# Distance to the site's neighbours and substitution energy for a set of point defects in crystals that contain selenium

I calculated distance to the site's neighbours and substitution energy for 13 point defects in crystals that contain selenium with r2SCAN+D3(BJ), using the unnamed code. The results are collected in the table below.

```
crystal        crystal structure                      defect  mean distance to neighbours (Å)  substitution energy (eV)
Bi4Se3                      R-3m  In-doped, cell of 28 atoms                            2.851                     −0.37
TaSe2                      P-6m2  Nb-doped, cell of 36 atoms                            2.599                     −0.18
Bi3SbTe3Se3                   Cm  Sn-doped, cell of 30 atoms                            3.015                      0.26
Zr3TiTe7Se                  P3m1   P-doped, cell of 36 atoms                            2.535                      0.77
BiSbTeSe2                    R3m  As-doped, cell of 35 atoms                            2.718                      0.85
In3Se4                      R-3m   P-doped, cell of 28 atoms                            2.499                      1.36
GaInTeSe                     R3m  Bi-doped, cell of 28 atoms                            2.688                      1.46
Hf2TeSeS2                   P3m1  Bi-doped, cell of 24 atoms                            3.053                      1.56
Mo2Te3Se                    P3m1  Bi-doped, cell of 24 atoms                            2.813                      1.94
HfSn2SeS5                   P3m1   P-doped, cell of 36 atoms                            2.615                      1.98
Zn5HgSeS5                   P3m1   P-doped, cell of 48 atoms                            2.299                      2.60
KNaSe               half-Heusler   P-doped, cell of 24 atoms                            3.144                      3.57
Zr2HfTe2Se2S2                 C2  Sb-doped, cell of 27 atoms                            2.815                      4.15
```

The highest substitution energy in the table belongs to Sb-doped Zr2HfTe2Se2S2 (4.15 eV), the lowest to In-doped Bi4Se3 (−0.37 eV). In this table, knowing the distance to the site's neighbours of a crystal tells me little about its substitution energy. The 3 crystals that contain bismuth have a mean substitution energy of 0.25 eV. The others have a mean of 1.92 eV. Defect energies are for neutral defects, with atoms exchanged with the pure elements.